The table lists 8 crystals that contain selenium. For each crystal it gives the minimum direct gap, effective electron mass and formation energy. All values were calculated with PBE+D3(BJ) in VASP 6.6.1.

```
crystal              minimum direct gap (eV)  electron mass (mₑ)  formation energy (eV/atom)
SiSeS (P3m1)                           1.445                0.32                       -0.51
Y2Bi2Te3Se3 (Cm)                       0.907                0.22                       -1.01
Na4SrSe2F2 (P4/mmm)                    1.511                0.41                       -1.77
Ga6SeS5 (Cm)                           1.286                0.17                       -0.69
GaInSeS (P6_3mc)                       0.588                0.12                       -0.53
MgSeO (R3)                             1.532                0.82                       -1.43
HfSn2SeS5 (P3m1)                       1.186                0.48                       -0.88
Ga2TeSe (P6_3mc)                       0.343                0.08                       -0.40
```

Ga2TeSe has the highest formation energy in the table, at -0.40 eV/atom. Na4SrSe2F2 has the lowest, at -1.77 eV/atom. The formation energy mostly falls as the effective electron mass grows. A few crystals may break this pattern. Compare SiSeS with Ga6SeS5. The effective electron mass is larger for SiSeS, at 0.32 mₑ against 0.17 mₑ. The formation energy of SiSeS, -0.51 eV/atom, is nevertheless higher than that of Ga6SeS5, -0.69 eV/atom. The 3 crystals that contain gallium have a mean formation energy of -0.54 eV/atom. The remaining crystals average -1.12 eV/atom.